Calculated with PET-OMat-S+D3(BJ) in UPET, the bulk modulus and density of 10 crystals of 5 elements are listed here. These calculations do not show whether all of these crystals can be made, and some exist only on paper.

```
crystal,structure,bulk modulus (GPa),density (g/cm³)
W3MoTe2Se4S2,Pm,58,8.7
NaLiAlCoO4,Cm,143,4.3
Al2GaIn3Se3S3,Cm,31,4.4
Bi2Sb2Te3SeS2,Cm,33,6.7
Ga2In2TeSeS2,P31m,28,5.0
Al5Ga3Te2Se3S3,P3m1,31,3.9
Al5In3Sb4As2P2,Cm,58,4.5
AlGaInSe2S,Cm,27,4.4
Mg5Cd6HgTe6S6,P31m,44,4.7
ScAl4Ga2InP8,Pm,79,3.2
```

The bulk modulus is highest for NaLiAlCoO4 and lowest for AlGaInSe2S. Across these crystals, bulk modulus and density appear unrelated. The bulk modulus averages 36 GPa among the 7 crystals that contain sulfur and 93 GPa among the rest.